### Maximum atomic spin moments of crystals of space group I4/mmm, calculated values

The following table gives maximum atomic spin moments for 6 crystals of space group I4/mmm. The values were obtained from rSCAN calculations performed with VASP 6.6.1. Prior to these calculations, all structures were relaxed using r2SCAN. Mean atomic mass is included as a quantity fixed by the formula, independent of the calculations.

```
crystal,max. spin moment of an atom (μB),mean atomic mass (u)
VAg8,2.742,102
VCu8,2.131,62
Ba3Ru2O7,1.530,61
Sr3Ru2O7,1.450,48
Li6VBr4Cl4,2.652,37
Ca3Ru2O7,1.439,36
```

Of all entries, the maximum atomic spin moment is largest for VAg8, at 2.742 μB, and smallest for Ca3Ru2O7, at 1.439 μB. Mean atomic mass and maximum atomic spin moment broadly go together in this set, with a higher mean atomic mass usually matched by a larger maximum atomic spin moment. Ba3Ru2O7 and Li6VBr4Cl4 run against this tendency. The mean atomic mass of Ba3Ru2O7 is higher (61 u against 37 u), yet its maximum atomic spin moment is smaller (1.530 μB against 2.652 μB).